Here are 11 point defects in crystals that contain phosphorus. The distance to the site's neighbours and change in volume per atom in each row come from LDA calculations run in VASP 6.6.1.

```
crystal	crystal structure	defect	mean distance to neighbours (Å)	change in volume (%)
AlInSbP	Pm	12.5% Ge	2.4887	-1.6
Al3As2P	I-4m2	S-doped, cell of 30 atoms	2.4282	-0.6
In2AsP	P3m1	Si-doped, cell of 36 atoms	2.5255	-0.3
TaNbAsP	Imm2	11.1% Ti	2.5201	-0.2
Ga6As5P	P3m1	Si-doped, cell of 36 atoms	2.3493	0.2
RuP4	P-1	4.17% Si	2.3243	0.3
CeOs4P12	Im-3	Ge-doped, cell of 34 atoms	2.4128	0.7
Al3Ga3P4N2	Cm	11.1% Cd	2.1933	0.7
ZnCdPF	P-6m2	Se-doped, cell of 32 atoms	2.5306	1.5
Al3Ga3Sb5P	P3m1	Sn-doped, cell of 36 atoms	2.8062	1.6
Al2PN	P3m1	Ge-doped, cell of 36 atoms	2.3643	3.8
```

The change in volume per atom and the distance to the site's neighbours vary here without any clear connection. The distance to the site's neighbours ranges from 2.1933 Å for Al3Ga3P4N2 with 11.1% Cd up to 2.8062 Å for Sn-doped Al3Ga3Sb5P.